### Minimum direct gaps of crystals that contain lanthanum

Below are the minimum direct gaps of 13 crystals that contain lanthanum. The calculations used PW91 as implemented in FLEUR MaX-R8.1. The geometries used here come from earlier relaxations with PBEsol. No calculation is needed for the mean atomic mass, since the formula determines it.

| crystal | structure | minimum direct gap (eV) | mean atomic mass (u) |
|---|---|---|---|
| LaTa3Pb3O12 | R3m | 3.04 | 78.7 |
| La2Br3Cl3 | Pm | 3.41 | 78.0 |
| LaCuSeO | P4/nmm | 1.49 | 74.4 |
| Ba2LaSbO6 | C2/m | 4.08 | 63.1 |
| NaLaHf2O6 | P4/mmm | 3.66 | 61.5 |
| LaYO3 | P3m1 | 4.44 | 55.2 |
| LaNbO4 | P-4m2 | 2.08 | 49.3 |
| LaY2ScO6 | P3m1 | 3.85 | 45.8 |
| LaSc4InN6 | C2/m | 1.47 | 43.1 |
| LaYSc2O6 | R3 | 4.23 | 41.4 |
| LaYAl2O6 | Fm-3m | 3.17 | 37.8 |
| LaYAl2O6 | R32 | 4.64 | 37.8 |
| KLaTi2O6 | I-42m | 2.01 | 37.0 |

The minimum direct gap ranges from 1.47 eV for LaSc4InN6 to 4.64 eV for LaYAl2O6 (R32). Sorting the rows by minimum direct gap leaves the mean atomic mass without any recognisable pattern. For the 5 entries that contain yttrium, the mean minimum direct gap comes to 4.07 eV. The other entries average 2.66 eV.